Calculated values of change in volume per atom, substitution energy and distance to the site's neighbours are given for 14 point defects in crystals that contain selenium. All calculations were carried out in GPAW at the PBE+D3(BJ) level.

| crystal | crystal structure | defect | change in volume (%) | substitution energy (eV) | mean distance to neighbours (Å) |
|---|---|---|---|---|---|
| In4TeSe2S | P3m1 | N-doped, cell of 32 atoms | -3.0 | 3.00 | 2.165 |
| WSe2 | P6_3/mmc | As-doped, cell of 24 atoms | -0.9 | 1.52 | 2.529 |
| GaIn3Se4 | P3m1 | S-doped, cell of 32 atoms | -0.7 | -0.26 | 2.537 |
| NbMoSe4 | P-6m2 | W-doped, cell of 24 atoms | 0.3 | 0.35 | 2.540 |
| GaInTeSe | P-6m2 | Ge-doped, −0.5% biaxial strain in the (0001) plane, cell of 32 atoms | 0.1 | 1.25 | 2.595 |
| Ga4TeSe2S | P3m1 | Sb-doped, cell of 32 atoms | -0.8 | 1.00 | 2.651 |
| Hf5Se4S6 | P3m1 | Y-doped, cell of 45 atoms | 0.1 | 0.24 | 2.679 |
| W2Mo2SeS7 | P3m1 | Te-doped, cell of 48 atoms | 1.5 | 1.51 | 2.696 |
| Hf2TeSe2S | P3m1 | Cl-doped, +1.2% biaxial strain in the (0001) plane, cell of 24 atoms | 0.2 | 0.17 | 2.698 |
| TaMoSe4 | P-6m2 | I-doped, cell of 24 atoms | 0.5 | 0.68 | 2.745 |
| TaWSe2S2 | P-6m2 | Bi-doped, cell of 24 atoms | 3.3 | 4.41 | 2.790 |
| ZrHfSe2S2 | Pm | Br-doped, cell of 24 atoms | 0.1 | -0.42 | 2.805 |
| NbSeS | P-6m2 | I-doped, cell of 24 atoms | 2.2 | -0.27 | 2.821 |
| Sn5Se9S | P3m1 | Sb-doped, cell of 45 atoms | -0.5 | 1.56 | 2.941 |

The substitution energies range from -0.42 eV for Br-doped ZrHfSe2S2 to 4.41 eV for Bi-doped TaWSe2S2. No tendency linking the substitution energy to the distance to the site's neighbours could be identified from these data. The 3 crystals that contain tungsten have a mean substitution energy of 2.48 eV, against 0.66 eV for the rest.

The defects are neutral, and their energies refer to atoms exchanged with the pure elements.